### Band gaps computed for crystals that contain sulfur

Calculated band gaps of 14 crystals that contain sulfur (PBE, SIESTA 5.4.2). All calculations used structures relaxed earlier with r2SCAN. The mean atomic mass requires no calculation, only the formula.

| crystal | band gap (eV) | mean atomic mass (u) |
|---|---|---|
| CdZnS2 (P6_3mc) | 1.56 | 60 |
| HfPbSO2 (P4/mmm) | 1.43 | 90 |
| AgSbS2 (C2/c) | 1.38 | 73 |
| BiS2 (C2/m) | 1.11 | 91 |
| TaNbS5 (Pmm2) | 0.80 | 62 |
| Pb6SeS5 (C2/m) | 0.47 | 124 |
| Pb4TeSeS2 (I-4m2) | 0.24 | 137 |
| InCuSeS (Cc) | 0.15 | 72 |
| PdSnS2 (Imma) | 0.00 | 72 |
| Cd4TeSeS2 (I-4m2) | 0.00 | 90 |
| Cd4SnTe2S3 (I4mm) | 0.00 | 92 |
| Ge4SnTe2S3 (I4mm) | 0.00 | 76 |
| MgCdSn2S4 (Cmmm) | 0.00 | 63 |
| TaNb3S8 (P2/m) | 0.00 | 60 |

For TaNbS5 the mean atomic mass is 62 u and the band gap 0.80 eV, for MgCdSn2S4 they are 63 u and 0.00 eV. Similar mean atomic mass, clearly different band gap. Mean atomic mass and band gap show no clear relation in this table. The mean band gap is 0.00 eV among the 4 crystals that contain tin and 0.71 eV among the others.